For 11 crystals that contain titanium, the minimum direct gap and formation energy were calculated with r2SCAN in GPAW and collected in the table below. The column of mean atomic mass was derived from the chemical formula alone and was not calculated.

```json
[
  {"crystal": "BaTiTe3", "structure": "P3m1", "minimum direct gap (eV)": 0.5, "mean atomic mass (u)": 113.6, "formation energy (eV/atom)": -0.9985},
  {"crystal": "TiCoSb", "structure": "half-Heusler", "minimum direct gap (eV)": 1.9, "mean atomic mass (u)": 76.2, "formation energy (eV/atom)": -0.6818},
  {"crystal": "Lu2MgTiO6", "structure": "P4/mmm", "minimum direct gap (eV)": 3.0, "mean atomic mass (u)": 51.8, "formation energy (eV/atom)": -3.1247},
  {"crystal": "Ba3ZrTi2O9", "structure": "Amm2", "minimum direct gap (eV)": 3.4, "mean atomic mass (u)": 49.5, "formation energy (eV/atom)": -3.4449},
  {"crystal": "BaTiO3", "structure": "P6_3/mmc", "minimum direct gap (eV)": 2.1, "mean atomic mass (u)": 46.6, "formation energy (eV/atom)": -3.2121},
  {"crystal": "BaSr2Ti3O9", "structure": "Cmmm", "minimum direct gap (eV)": 2.5, "mean atomic mass (u)": 40.0, "formation energy (eV/atom)": -3.4092},
  {"crystal": "NaLaTi2O6", "structure": "Imm2", "minimum direct gap (eV)": 2.5, "mean atomic mass (u)": 35.4, "formation energy (eV/atom)": -3.2979},
  {"crystal": "ZrTiO4", "structure": "P-4m2", "minimum direct gap (eV)": 2.8, "mean atomic mass (u)": 33.8, "formation energy (eV/atom)": -3.4108},
  {"crystal": "ZrTiO4", "structure": "C2/m", "minimum direct gap (eV)": 3.4, "mean atomic mass (u)": 33.8, "formation energy (eV/atom)": -3.4717},
  {"crystal": "CaTiMoO6", "structure": "P312", "minimum direct gap (eV)": 3.2, "mean atomic mass (u)": 31.1, "formation energy (eV/atom)": -2.8342},
  {"crystal": "Ti2N2O", "structure": "Cmc2_1", "minimum direct gap (eV)": 2.5, "mean atomic mass (u)": 27.9, "formation energy (eV/atom)": -2.0119}
]
```

- The mean minimum direct gap was 3.2 eV for the 3 crystals that contain zirconium and 2.3 eV for the rest.
- A higher formation energy tended to go with a smaller minimum direct gap in this table.
- Not every pair followed it. CaTiMoO6 had a higher formation energy than BaSr2Ti3O9 (-2.8342 eV/atom against -3.4092 eV/atom), but a minimum direct gap of 3.2 eV, which was larger than the 2.5 eV of BaSr2Ti3O9.
- Another exception was found for Lu2MgTiO6, which had a higher formation energy than NaLaTi2O6 (-3.1247 eV/atom and -3.2979 eV/atom) but a minimum direct gap that was larger (3.0 eV and 2.5 eV).

These calculations did not show whether all of these crystals can be made, and some of them exist only on paper.